## Crystals of four elements, minimum optical phonon frequency, Poisson's ratio, formation energy and maximum zone-centre phonon frequency without LO shift

Below are 15 crystals of four elements with their minimum optical phonon frequency, Poisson's ratio, formation energy and maximum zone-centre phonon frequency without LO shift. All values were calculated in the unnamed plane-wave code at the PBE level.

| crystal | min. optical phonon at Γ (cm⁻¹) | Poisson's ratio | formation energy (eV/atom) | max. phonon at Γ, no LO shift (cm⁻¹) |
|---|---|---|---|---|
| BaSrGe2O6 (P4/mmm) | 114 | 0.2023 | −2.108 | 633.12 |
| AlInCdO4 (R3m) | 69 | 0.3755 | −1.849 | 645.20 |
| NiPd2IrGe2 (P2_1/m) | 65 | 0.3822 | −0.368 | 272.41 |
| AlGa2As2N (Pm) | 61 | 0.2598 | −0.255 | 527.22 |
| Sr2NbBiO6 (Amm2) | 58 | 0.3527 | −2.419 | 816.16 |
| Al4GaAs4P (R3m) | 50 | 0.2491 | −0.484 | 423.80 |
| Ga4SbAsP2 (Amm2) | 48 | 0.2340 | −0.289 | 329.42 |
| Al2InSbP2 (P3m1) | 47 | 0.2670 | −0.321 | 411.15 |
| NbCr2WN2 (P4/nmm) | 44 | 0.3049 | −0.450 | 566.36 |
| AlIn2Sb2P (P3m1) | 38 | 0.2756 | −0.142 | 309.65 |
| GaAgAsCl (I2_12_12_1) | 28 | 0.2642 | −0.312 | 284.11 |
| CuHgTeS (P-4m2) | 16 | 0.4013 | −0.089 | 265.02 |
| Na4MgTe2Cl2 (I4/mmm) | 11 | 0.2765 | −1.189 | 283.68 |
| HfWSiC (Pmmm) | −202 | 0.3363 | 0.369 | 480.10 |
| LiTi2BiO6 (P4/mmm) | −227 | 0.3165 | −2.328 | 758.86 |

Between the minimum optical phonon frequency and the Poisson's ratio there is no clear connection in this set. Mean Poisson's ratio: 0.2518 for the 4 crystals that contain arsenic, 0.3173 for the rest. Of all entries, CuHgTeS shows the highest Poisson's ratio (0.4013) and BaSrGe2O6 the lowest (0.2023). Frequencies listed as negative are imaginary. Where they occur, the structure is not stable in this form.